Crystals of two elements: calculated minimum direct gaps

We consider 19 crystals of two elements. Their minimum direct gaps were calculated at the mBJ level with VASP 6.6.1 and are listed in the table. The crystal structures had been relaxed with PBE+D3(BJ) before these calculations. Only the mean atomic mass is not a computed quantity here, as it is determined by the formula.

| crystal | structure | minimum direct gap (eV) | mean atomic mass (u) |
|---|---|---|---|
| Bi2Te3 | R-3m | 0.53 | 160 |
| Bi2Se3 | R-3m | 0.63 | 131 |
| BaI2 | Pnma | 4.12 | 130 |
| BaI2 | P-62m | 3.83 | 130 |
| CuI | zinc blende | 2.34 | 95 |
| MgI2 | R-3m | 4.64 | 93 |
| SnSe2 | CdI2 type | 1.49 | 92 |
| P2Te3 | Pnma | 0.52 | 89 |
| ZrSe2 | CdI2 type | 1.25 | 83 |
| HfS2 | CdI2 type | 2.52 | 81 |
| HfS2 | I-42d | 2.95 | 81 |
| HfS2 | Pa-3 | 1.43 | 81 |
| Sb2S3 | R-3m | 0.66 | 68 |
| P2Se3 | Pnma | 1.02 | 60 |
| MoS2 | P6_3/mmc | 1.72 | 53 |
| ZnS | P6_3/mmc | 3.10 | 49 |
| ZnS | zinc blende | 3.76 | 49 |
| AlCl3 | C2/m | 6.50 | 33 |
| NiO2 | R-3m | 2.34 | 30 |

The largest minimum direct gap in the table belongs to AlCl3 (6.50 eV), and the smallest to P2Te3 (0.52 eV). For these crystals, knowing the mean atomic mass says little about the minimum direct gap.

With almost equal mean atomic masses (131 u for Bi2Se3, 130 u for BaI2 (P-62m)), the two crystals still differ distinctly in minimum direct gap: 0.63 eV against 3.83 eV. Averaged over the 4 crystals that contain iodine, the minimum direct gap is 3.73 eV. For the remaining crystals, the average is 2.03 eV.